All entries in the table below, the density of states at the Fermi level and Fermi velocity of 7 crystals that contain silicon, are results of calculations with LDA performed in FLEUR. All structures were first relaxed with PBEsol and then used as they were.

```json
[
  {"crystal": "BaSi (Cmcm)", "DOS at the Fermi level (states/eV per atom)": 0.4, "mean Fermi velocity (×10⁵ m/s)": 3.3},
  {"crystal": "TaSi2 (fluorite)", "DOS at the Fermi level (states/eV per atom)": 0.8, "mean Fermi velocity (×10⁵ m/s)": 5.4},
  {"crystal": "NiSi (Pmmn)", "DOS at the Fermi level (states/eV per atom)": 0.3, "mean Fermi velocity (×10⁵ m/s)": 5.8},
  {"crystal": "NiSi2 (fluorite)", "DOS at the Fermi level (states/eV per atom)": 0.3, "mean Fermi velocity (×10⁵ m/s)": 6.8},
  {"crystal": "NiSi (P6_3/mmc)", "DOS at the Fermi level (states/eV per atom)": 0.5, "mean Fermi velocity (×10⁵ m/s)": 6.9},
  {"crystal": "TaSi2 (I4/mmm)", "DOS at the Fermi level (states/eV per atom)": 0.3, "mean Fermi velocity (×10⁵ m/s)": 7.6},
  {"crystal": "NiSi (rock salt)", "DOS at the Fermi level (states/eV per atom)": 0.6, "mean Fermi velocity (×10⁵ m/s)": 8.0}
]
```

The Fermi velocity spans a range from 3.3 ×10⁵ m/s for BaSi to 8.0 ×10⁵ m/s for NiSi (rock salt). The density of states at the Fermi level does not follow the Fermi velocity in any recognisable way across this set.